## Crystals of space group Amm2 that contain tin: lattice parameter a and lattice parameter b

This covers 6 crystals of space group Amm2 that contain tin. The lattice parameter a and lattice parameter b in the table were all obtained from vdW-DF-cx calculations in SIESTA 5.4.2.

```
crystal    a (Å)  b (Å)
NiAgPdSn    4.38   6.54
Ni3Ag3Sn2   4.44   5.62
Ni3Cu3Sn2   4.24   5.39
Ni5AuSn2    4.29   5.53
Ni5AgSn2    4.29   5.50
Ni3Au3Sn2   4.51   5.75
```

At the top end for lattice parameter b is NiAgPdSn with 6.54 Å. At the bottom is Ni3Cu3Sn2 with 5.39 Å. As a rule, a larger lattice parameter b goes along with a larger lattice parameter a in this table, though it doesn't hold for every pair. It doesn't hold for NiAgPdSn and Ni3Ag3Sn2. With 6.54 Å against 5.62 Å, NiAgPdSn has the larger lattice parameter b of the two, yet its lattice parameter a (4.38 Å) is smaller than that of Ni3Ag3Sn2 (4.44 Å). The series Ni3Cu3Sn2 5.39 Å, Ni3Ag3Sn2 5.62 Å, Ni3Au3Sn2 5.75 Å swaps one element for the next one down its group, and each swap raises the lattice parameter b.